Calculated maximum shift of a host atom and defect formation energy of chromium vacancies in crystals that contain sulfur

For 6 chromium vacancies in crystals that contain sulfur, the maximum shift of a host atom and defect formation energy were determined by calculation. The method was PBEsol and the code was VASP.

| crystal | crystal structure | defect | max. shift of a host atom (Å) | defect formation energy (eV) |
|---|---|---|---|---|
| Cr2S3 | R-3 | Cr vacancy (site 3 of 3), cell of 29 atoms | 0.11 | 3.0 |
| MnCr2S4 | spinel | Cr vacancy, cell of 27 atoms | 0.14 | 3.2 |
| CrAuS2 | R-3m | Cr vacancy, cell of 31 atoms | 0.24 | 3.2 |
| CrCuS2 | R3m | Cr vacancy, +3% biaxial strain in the (0001) plane, cell of 27 atoms | 0.29 | 1.8 |
| CrCS | Pmn2_1 | Cr vacancy, cell of 23 atoms | 0.38 | 2.4 |
| CrCuSO | Pm | Cr vacancy (6-fold site), cell of 31 atoms | 0.41 | 1.7 |

The maximum shift of a host atom is largest for the Cr vacancy in CrCuSO, at 0.41 Å, and smallest for the Cr vacancy in Cr2S3, at 0.11 Å. The maximum shift of a host atom and the defect formation energy broadly move in opposite directions: where the former is larger, the latter is usually lower. Comparing the Cr vacancy in CrAuS2 with the Cr vacancy in Cr2S3 illustrates a departure from the trend. With a maximum shift of a host atom of 0.24 Å against 0.11 Å, the Cr vacancy in CrAuS2 might be expected to follow the pattern, yet its defect formation energy of 3.2 eV is higher than the 3.0 eV found for the Cr vacancy in Cr2S3.

Only neutral defects are considered, and their energies correspond to atoms being exchanged with the pure elements.